Results for crystals that contain rhodium: density of states near the Fermi level and net spin moment per atom

Calculations with PBE in Quantum ESPRESSO give the density of states near the Fermi level and net spin moment per atom for each of the 11 crystals that contain rhodium in the table.

```
crystal     structure  DOS within 0.2 eV of the Fermi level (states/eV per atom)  net moment per atom (μB)
LiRhF6            R-3                                                      0.769                     0.250
NiCuRh           P3m1                                                      1.130                     0.396
Al3CoPtRh        P4mm                                                      0.416                     0.127
Cs2RhI3Cl3        R3m                                                      1.002                     0.104
CuRh2          I4/mcm                                                      1.377                     0.594
Fe5Rh4Ir         P4/m                                                      0.967                     2.129
Co2AgRh          P3m1                                                      0.789                     0.992
MnRh        CsCl type                                                      0.797                     2.045
Co3Rh            R-3m                                                      1.165                     1.467
Fe5NiRh4         P4/m                                                      1.121                     2.036
Co2NiRh          Pmm2                                                      0.983                     1.248
```

Comparing the net spin moment per atom with the density of states near the Fermi level, no clear pattern appears in these data. With 2.129 μB, the net spin moment per atom of Fe5Rh4Ir is the largest in the table. The net spin moment per atom of Cs2RhI3Cl3, 0.104 μB, is the smallest.